The density of states near the Fermi level, change in volume per atom and distance to the site's neighbours below were calculated for 12 point defects in crystals that contain phosphorus with PBE, using CP2K.

```
crystal       crystal structure                                              defect  DOS within 0.4 eV of the Fermi level (states/eV per atom)  change in volume (%)  mean distance to neighbours (Å)
In2SbP                      R3m                                              25% Si                                                       0.20                   0.2                             2.61
SrIrP                     P2_13                                            12.5% As                                                       0.25                   1.4                             2.43
Li2Fe2AsP                  P4mm                                              25% Mg                                                       0.51                   1.1                             2.79
Al3PN2                     P3m1                                               25% C                                                       0.12                   0.6                             1.95
NbP                     WC type  5.56% Cr, +1.5% biaxial strain in the (0001) plane                                                       0.34                  -0.7                             2.47
In3AsPN                    P3m1                           C-doped, cell of 24 atoms                                                       0.15                  -0.3                             2.31
Sr4Sn2BiSbP4               I4mm                          Ba-doped, cell of 24 atoms                                                       0.32                   1.5                             3.28
Li4Fe4As3P                 Amm2                                            12.5% Au                                                       0.62                   0.7                             2.82
In6PN5                     P3m1                                            5.56% Sn                                                       0.06                   0.5                             2.17
Sn4As3P                   Pm-3m                          Te-doped, cell of 32 atoms                                                       0.38                   2.4                             3.09
TaW2MoP4                   Pmm2                                            12.5% Nb                                                       0.42                   0.6                             2.51
Ta2AsP                     Imm2       20% Si, −1% biaxial strain in the (001) plane                                                       0.26                   0.2                             2.57
```

Of all entries, Li4Fe4As3P with 12.5% Au has the highest density of states near the Fermi level (0.62 states/eV per atom) and In6PN5 with 5.56% Sn the lowest density of states near the Fermi level (0.06 states/eV per atom). In most cases, a crystal with a higher density of states near the Fermi level also has a larger distance to the site's neighbours. Not all crystals follow this. Li2Fe2AsP with 25% Mg has a higher density of states near the Fermi level than Ba-doped Sr4Sn2BiSbP4 (0.51 states/eV per atom against 0.32 states/eV per atom) but a smaller distance to the site's neighbours (2.79 Å against 3.28 Å). A further exception: with 0.34 states/eV per atom against 0.20 states/eV per atom, NbP with 5.56% Cr has a higher density of states near the Fermi level than In2SbP with 25% Si, yet a smaller distance to the site's neighbours (2.47 Å against 2.61 Å).